## Screening of crystals of space group P6_3/mmc that contain selenium by density and volume per atom

This table brings together the density and volume per atom of 13 crystals of space group P6_3/mmc that contain selenium. The numbers come from calculations with r2SCAN+D3(BJ) in VASP 6.6.1. The mean atomic mass in the table is not a calculated result but follows directly from each formula.

```
crystal   density (g/cm³)  mean atomic mass (u)  volume per atom (Å³)
RuSe2                7.07                  86.3                20.265
CdSe                 5.86                  95.7                27.105
CuSe                 6.07                  71.3                19.502
AlSe                 3.53                  53.0                24.903
WSe2                 9.21                 113.9                20.542
TiSe2                5.15                  68.6                22.140
GaSe                 5.04                  74.3                24.516
Mg2SbSe2             4.38                  65.7                24.893
MoSe2                6.87                  84.6                20.464
TaSe2                8.42                 113.0                22.284
ZrSe2                5.39                  83.1                25.599
InSe                 5.42                  96.9                29.677
GaInSe3              5.71                  84.3                24.528
```

The density spans from 3.53 g/cm³ for AlSe up to 9.21 g/cm³ for WSe2. Sorting the table by mean atomic mass shows that the density mostly increases along with it, in the sense that a higher mean atomic mass tends to go with a higher density.

An exception to this trend shows up with InSe and CuSe. Although InSe has the higher mean atomic mass of the two (96.9 u against 71.3 u), its density is lower, at 5.42 g/cm³ against 6.07 g/cm³. For InSe the atoms are heavier than for CuSe, yet the density is lower. The larger volume per atom explains this: 29.677 Å³ for InSe against 19.502 Å³ for CuSe. In the series AlSe 3.53 g/cm³, GaSe 5.04 g/cm³, InSe 5.42 g/cm³, only one element changes, moving down its group, and the density rises at every step.